Elastic constant C13, maximum zone-centre phonon frequency without LO shift and density in a set of crystals of space group R-3m

For 10 crystals of space group R-3m, the elastic constant C13, maximum zone-centre phonon frequency without LO shift and density were calculated with SevenNet-0 using SevenNet. The results are collected in the following table.

\begin{tabular}{lrrr}
\hline
crystal & C13 (GPa) & max. phonon at Γ, no LO shift (cm⁻¹) & density (g/cm³) \\
\hline
K4LiF5 & 22 & 396.3 & 2.48 \\
CaSnS2 & 39 & 261.4 & 3.73 \\
ScZrC2 & 133 & 711.6 & 5.04 \\
BaPbH6 & 7 & 1483.9 & 5.27 \\
Al2Tl2SO3 & 31 & 984.3 & 5.63 \\
Zr2Ti2VN5 & 179 & 534.7 & 6.24 \\
ZnPbTe2 & 33 & 109.6 & 7.46 \\
Nb2V3Mo & 173 & 198.3 & 7.67 \\
Zr5Hf2N7 & 216 & 497.8 & 8.91 \\
Hf5CN4 & 210 & 539.0 & 13.45 \\
\hline
\end{tabular}

The elastic constant C13 ranges from 7 GPa for BaPbH6 to 216 GPa for Zr5Hf2N7. The elastic constant C13 and the density show a broad tendency to go together. Crystals with a higher elastic constant C13 mostly also have a higher density. The trend does not hold for all pairs. The elastic constant C13 of CaSnS2 is higher than that of BaPbH6 (39 GPa against 7 GPa), but its density is lower (3.73 g/cm³ against 5.27 g/cm³). The 3 crystals that contain nitrogen have a mean elastic constant C13 of 202 GPa, compared with 63 GPa for the remaining ones.